# Calculated maximum atomic spin moment, degree of spin polarisation near the Fermi level and density for crystals of space group P-3m1 that contain selenium

Below, maximum atomic spin moment, degree of spin polarisation near the Fermi level and density for 7 crystals of space group P-3m1 that contain selenium. All of it was calculated in VASP at the rev-vdW-DF2 level.

```
crystal   max. spin moment of an atom (μB)  degree of spin polarisation (%)  density (g/cm³)
CrPtSe4                               2.71                               57             7.60
VSn2Se6                               1.42                               68             5.83
Zr2VSe6                               1.28                               60             5.61
Hf2VSe6                               1.27                               66             7.03
VSnSe2S2                              1.15                               70             5.00
ZrVSe2S2                              1.09                               52             4.76
NbVSe2S2                              0.54                                1             5.26
```

- As the maximum atomic spin moment goes up, the density mostly goes up with it.
- Take VSn2Se6 and Hf2VSe6: the maximum atomic spin moment is larger for VSn2Se6 (1.42 μB against 1.27 μB), but the density is lower (5.83 g/cm³ against 7.03 g/cm³).
- The 3 crystals that contain sulfur have a mean density of 5.01 g/cm³. For the others it is 6.52 g/cm³.
- Zr2VSe6 and Hf2VSe6 match in maximum atomic spin moment, 1.28 μB to 1.27 μB, yet differ clearly in density, 5.61 g/cm³ to 7.03 g/cm³.

Calculations of this kind cannot show whether each of these crystals can be made, and some of them exist only on paper.